Below are 7 crystals of two elements. We calculated their formation energy, longitudinal speed of sound and transverse speed of sound with SevenNet-l3i5, using SevenNet 0.13.0.

| crystal | formation energy (eV/atom) | longitudinal speed of sound (km/s) | transverse speed of sound (km/s) |
|---|---|---|---|
| Hf2Ag (Cmmm) | 0.073 | 3.3 | 1.338 |
| TaMo (Cmmm) | -0.136 | 4.7 | 1.913 |
| Si5Sn3 (Pm) | 0.163 | 4.8 | 2.645 |
| Co6Cu (R-3m) | 0.014 | 5.3 | 2.843 |
| Al5Ni2 (P6_3/mmc) | -0.453 | 6.2 | 2.970 |
| Al3Co (Cu3Au type) | -0.265 | 6.6 | 3.274 |
| Sc6O (P-31m) | -0.963 | 7.6 | 3.524 |

The formation energy spans from -0.963 eV/atom for Sc6O to 0.163 eV/atom for Si5Sn3. Crystals with a higher transverse speed of sound tend to have a lower formation energy. Compare Si5Sn3 (transverse speed of sound 2.645 km/s, formation energy 0.163 eV/atom) with Hf2Ag (transverse speed of sound 1.338 km/s, formation energy 0.073 eV/atom). Si5Sn3 has the higher transverse speed of sound, yet the higher formation energy.